## Results for crystals of four elements: density of states near the Fermi level, formation energy and mean nearest-neighbour distance

For 12 crystals of four elements, the density of states near the Fermi level, formation energy and mean nearest-neighbour distance were calculated with PBEsol using VASP 6.6.1. The results are given in the table below. The mean atomic mass column was determined from the composition alone and did not depend on the calculations.

| crystal | DOS within 0.2 eV of the Fermi level (states/eV per atom) | mean atomic mass (u) | formation energy (eV/atom) | mean nearest-neighbour distance (Å) |
|---|---|---|---|---|
| Zr2Ti2CrN5 (Immm) | 0.39 | 40 | −1.61 | 2.133 |
| TiRuCN (P4/mmm) | 0.85 | 44 | −0.28 | 2.063 |
| Li2IrOsO6 (R3) | 0.44 | 49 | −1.34 | 1.912 |
| La2AlRuO6 (I4/m) | 0.43 | 50 | −2.81 | 2.015 |
| Co2NiSiGe (P3m1) | 0.79 | 55 | −0.38 | 2.320 |
| AlIn3SbN3 (Pmm2) | 0.14 | 67 | 0.00 | 2.138 |
| Co2Ni2GeSn (P3m1) | 0.88 | 71 | −0.13 | 2.409 |
| TiCo3Ru3Mo (P-4m2) | 1.04 | 78 | −0.13 | 2.577 |
| VPtSiGe (Pm) | 0.62 | 87 | −0.44 | 2.462 |
| ScTaInC (P-6m2) | 0.35 | 88 | −0.61 | 2.416 |
| HgGeTeS (P4/mmm) | 0.26 | 108 | −0.03 | 2.833 |
| LaHfCoAu (Amm2) | 0.80 | 143 | −0.29 | 2.561 |

The density of states near the Fermi level was highest for TiCo3Ru3Mo (1.04 states/eV per atom) and lowest for AlIn3SbN3 (0.14 states/eV per atom). No clear relation between the mean nearest-neighbour distance and the density of states near the Fermi level was found in this table. Grouping the crystals showed that the 4 that contain cobalt had an average density of states near the Fermi level of 0.88 states/eV per atom, while the remaining ones had an average of 0.43 states/eV per atom. Although the mean nearest-neighbour distance of Co2Ni2GeSn (2.409 Å) was close to that of ScTaInC (2.416 Å), the density of states near the Fermi level differed markedly, at 0.88 states/eV per atom against 0.35 states/eV per atom.